The values of bulk modulus and transverse speed of sound shown here for 16 crystals that contain magnesium come from PET-OMat-S calculations carried out in UPET.

| crystal | structure | bulk modulus (GPa) | transverse speed of sound (km/s) |
|---|---|---|---|
| CaMgGaAgSe4 | I-4 | 42 | 1.6 |
| Mg4ZnHgAs4 | P3m1 | 54 | 1.9 |
| MgGa2Se4 | I-42m | 35 | 2.1 |
| MgZn3Se4 | P3m1 | 52 | 2.3 |
| Li4Mg3Bi | Im-3m | 28 | 2.3 |
| MgZn2Se2S | Cmc2_1 | 56 | 2.4 |
| Mg3Te2Se | Immm | 50 | 2.7 |
| MgMnCu4Si2S8 | Pm | 76 | 2.9 |
| La2Mg17 | R-3m | 38 | 3.2 |
| Li5MgP | P4/mmm | 23 | 3.2 |
| Ba2MgTeO6 | Fm-3m | 110 | 3.3 |
| Ca2LiMg2B3N6 | Fmmm | 92 | 3.4 |
| SrMgZnN2 | P2/c | 100 | 3.8 |
| MgGeN2 | I-42d | 144 | 4.3 |
| Mg2VO3 | Immm | 152 | 5.2 |
| Mg2MnB6 | C2/m | 224 | 6.6 |

The transverse speed of sound is highest for Mg2MnB6 and lowest for CaMgGaAgSe4, at 6.6 km/s and 1.6 km/s respectively. There is a general tendency here: where the transverse speed of sound is higher, the bulk modulus is usually higher as well. This does not hold for Li5MgP and Mg4ZnHgAs4. The transverse speed of sound of Li5MgP is higher (3.2 km/s against 1.9 km/s), but its bulk modulus of 23 GPa is lower than the 54 GPa of Mg4ZnHgAs4.